### Band gaps for a set of crystals that contain oxygen

The table lists the band gaps of 12 crystals that contain oxygen, calculated with PBE0@PBE in GPAW 26.7.0. All structures had been relaxed with rev-vdW-DF2 prior to these calculations. Mean atomic mass is determined by the formula and was not computed.

\begin{tabular}{lrr}
\hline
crystal & band gap (eV) & mean atomic mass (u) \\
\hline
MgGeO2 (Cmc2\_1) & 3.40 & 32.23 \\
CdPb3O4 (P4mm) & 3.08 & 99.75 \\
Pb3SeO6 (Cmcm) & 3.75 & 79.66 \\
SnPbO2 (Pma2) & 2.98 & 89.48 \\
WMoO6 (P2\_1/m) & 3.28 & 46.97 \\
Sn2PbO3 (P4/nmm) & 1.48 & 82.10 \\
Pb3SO6 (Cmcm) & 4.61 & 74.97 \\
LaTaPb2O6 (Pmm2) & 3.60 & 83.03 \\
GePbO2 (P4mm) & 2.32 & 77.96 \\
MgPb3O4 (I4mm) & 3.67 & 88.74 \\
ZnGeO2 (P4mm) & 3.06 & 42.50 \\
SnPbO2 (P4/nmm) & 1.80 & 89.48 \\
\hline
\end{tabular}

Within this table, mean atomic mass does not follow band gap in any evident way. Pb3SO6 has the largest band gap in the table (4.61 eV), and Sn2PbO3 has the smallest band gap (1.48 eV).

For CdPb3O4 and ZnGeO2, band gap agrees closely (3.08 eV against 3.06 eV), but mean atomic mass does not (99.75 u against 42.50 u). The 3 crystals that contain tin have a mean band gap of 2.09 eV, against 3.42 eV for the remainder.